I computed the change in volume per atom and distance to the site's neighbours of 8 point defects in crystals that contain copper at the SevenNet-l3i5+D3(BJ) level with SevenNet 0.13.0, and the table below summarizes the values.

| crystal | crystal structure | defect | change in volume (%) | mean distance to neighbours (Å) |
|---|---|---|---|---|
| Zn2CuAs2O8 | P-1 | P-doped, cell of 26 atoms | -2.310 | 1.5583 |
| ScInCu2O4 | P-3m1 | 25% N | 0.905 | 1.7653 |
| ScAlCu2O4 | P-3m1 | N-doped, cell of 32 atoms | 0.577 | 1.8211 |
| CuInS2 | I-42d | Zn-doped, cell of 32 atoms | 0.898 | 2.3470 |
| GaCuSe2 | I-42d | Ru-doped, cell of 32 atoms | -0.666 | 2.4025 |
| Cu2ZnSnSe4 | I-4 | Ge-doped, cell of 32 atoms | -1.484 | 2.4423 |
| GaInCu2O4 | Pnnm | 12.5% Cl | 6.286 | 2.4665 |
| Ga2CuAgTe2Se2 | C2 | Sb-doped, cell of 40 atoms | -0.124 | 2.5874 |

- The distance to the site's neighbours ranges from 1.5583 Å for P-doped Zn2CuAs2O8 to 2.5874 Å for Sb-doped Ga2CuAgTe2Se2.
- The changes in volume per atom show no clear dependence on the distances to the site's neighbours in this table.
- Averaged over the 4 crystals that contain oxygen, the distance to the site's neighbours is 1.9028 Å. For the remaining crystals, the mean is 2.4448 Å.
- Although their distances to the site's neighbours are almost equal, at 2.4423 Å for Ge-doped Cu2ZnSnSe4 and 2.4665 Å for GaInCu2O4 with 12.5% Cl, the change in volume per atom differs clearly: -1.484 % against 6.286 %.